**The distance to the site's neighbours and change in volume per atom of point defects in crystals that contain barium, as calculated**

The following table holds calculated values of the distance to the site's neighbours and change in volume per atom for 12 point defects in crystals that contain barium. The calculations were done with r2SCAN in GPAW.

| crystal | crystal structure | defect | mean distance to neighbours (Å) | change in volume (%) |
|---|---|---|---|---|
| Ba4Bi3 | I-43d | Pb-doped, cell of 28 atoms | 3.8192 | 0.177 |
| Ba2Ge | Pnma | 12.5% Sr | 3.2913 | -1.827 |
| Ba3Si4 | P4_2/mnm | La-doped, cell of 28 atoms | 3.2668 | -2.888 |
| BaB6 | Pm-3m | Cs-doped, cell of 28 atoms | 3.1562 | 1.178 |
| BaSi2 | CdI2 type | 25% Sc | 3.0835 | -7.001 |
| BaMg2Bi2 | P-3m1 | 25% Sn | 2.9581 | -0.515 |
| BaPd2As2 | P4/mmm | 25% Sb | 2.7810 | 4.218 |
| BaPt5 | P6/mmm | 10% Ag | 2.7460 | 1.010 |
| BaAg2Ge2 | I4/mmm | 25% Ga | 2.6832 | 0.311 |
| BaAlSi | P-6m2 | 25% Ga | 2.5210 | 2.018 |
| BaPt | NiAs type | 25% Al | 2.4261 | 5.383 |
| BaSrZr2O6 | Imm2 | 16.7% F | 2.2533 | 2.298 |

The distance to the site's neighbours and the change in volume per atom broadly run in opposite directions: the crystals with a larger distance to the site's neighbours mostly have a smaller change in volume per atom. This does not hold for Pb-doped Ba4Bi3 and BaSi2 with 25% Sc. The distance to the site's neighbours of Pb-doped Ba4Bi3 is larger (3.8192 Å against 3.0835 Å), but its change in volume per atom is larger, at 0.177 % against -7.001 %. The distance to the site's neighbours ranges from 2.2533 Å for BaSrZr2O6 with 16.7% F to 3.8192 Å for Pb-doped Ba4Bi3.